The following table reports calculated values of the band gap, volume per atom and density for 12 crystals that contain oxygen, obtained at the PBEsol level in Quantum ESPRESSO. Unlike the other entries, the mean atomic mass is taken from the formula rather than from the calculations.

```
crystal	structure	mean atomic mass (u)	band gap (eV)	volume per atom (Å³)	density (g/cm³)
Li5SbO5	C2/m	21.50	3.1	9.757	3.658
TiSiO4	P2/c	23.32	2.6	9.919	3.905
ScAlO3	R32	23.99	4.4	10.043	3.966
Li2WO4	spinel	37.39	4.7	10.691	5.807
ZnSeO3	Pnma	38.47	3.5	11.283	5.662
Mg2Zn5O7	R3m	34.82	1.0	11.813	4.895
GaInO2	R-3m	54.14	0.0	12.661	7.100
Ta2Cd2O7	Fd-3m	63.52	2.0	12.706	8.302
Mg4CdO5	I-4m2	28.96	1.8	12.717	3.782
HfCdO3	cubic perovskite	67.78	0.0	13.387	8.408
MoTeO6	P4/mmm	39.94	0.0	13.670	4.852
Nb2PNO	P2/m	49.36	0.0	17.327	4.730
```

The data suggest that the volume per atom is generally smaller in crystals whose band gap is larger. One departure from the trend concerns Li2WO4 and Li5SbO5. Although the band gap of Li2WO4 is larger, at 4.7 eV compared with 3.1 eV, its volume per atom is larger, 10.691 Å³ against 9.757 Å³.